For 10 films that contain tungsten, the table reports mean nearest-neighbour distance and density of states near the Fermi level. All entries come from r2SCAN calculations run in the unnamed plane-wave code.

```
crystal,crystal structure,film,mean nearest-neighbour distance (Å),DOS within 0.2 eV of the Fermi level (states/eV per atom)
Ta5RuW4(110),P4/mmm,6.8 Å,2.712,0.966
Pt3W(100),I4/mmm,5.9 Å,2.683,0.928
TaW2Si6(100),C2/m,4.0 Å,2.418,0.781
Ir3W(10-11),P6_3/mmc,12.9 Å,2.646,0.746
W2MoSi5Ge(010),Cm,6.8 Å,2.536,0.665
TiWO4(010),Cmmm,13.7 Å,1.942,0.657
NbWSi(001),–,"10 Å, Si at the surface",2.611,0.651
W2Mo9(111),–,"10 Å, W at the surface",2.584,0.626
WMo2C3(11-20),P-6m2,4.3 Å,2.070,0.619
W3AsC2(11-20),–,"9 Å, As at the surface",2.120,0.435
```

Crystals with a larger mean nearest-neighbour distance mostly have a higher density of states near the Fermi level as well, though not without exceptions. Consider NbWSi(001) and TaW2Si6(100). Although the mean nearest-neighbour distance of NbWSi(001) is larger (2.611 Å against 2.418 Å), its density of states near the Fermi level is lower: 0.651 states/eV per atom against 0.781 states/eV per atom. At 2.712 Å, the mean nearest-neighbour distance of Ta5RuW4(110) is the largest listed. TiWO4(010) sits at the other end with 1.942 Å.